Here are 15 crystals that contain cadmium, each with its band gap and extinction coefficient at 589 nm as calculated with r2SCAN in VASP.

```
crystal,structure,band gap (eV),extinction coefficient at 589 nm
ZnCdW2Se8,P2,0.000,2.910
CdPbP2,P-4m2,0.000,1.235
CdHgSn2Se2,Pccm,0.000,2.971
GaCd2AgO4,I-42m,0.000,0.427
CdHgS2,P4/mmm,0.000,0.269
CdHgSn2Se2,Pmma,0.000,2.933
GaCd2AgO4,Ama2,0.000,0.372
CdCu2GeSe4,I-42m,0.153,0.891
CdCu2SiSe4,I-42m,0.748,0.502
ZnCdC2N4,P-3m1,2.672,0.000
ZnCdC2N4,R-3m,2.676,0.000
NaCdF3,cubic perovskite,3.248,0.000
KCdF3,cubic perovskite,3.787,0.000
RbCdF3,cubic perovskite,3.901,0.000
CsCdF3,cubic perovskite,4.082,0.000
```

On the whole, the band gap drops as the extinction coefficient at 589 nm rises, though not in every case. CdCu2GeSe4 and CdHgS2 go against this. CdCu2GeSe4 has the higher extinction coefficient at 589 nm (0.891 against 0.269), yet its band gap is larger (0.153 eV against 0.000 eV).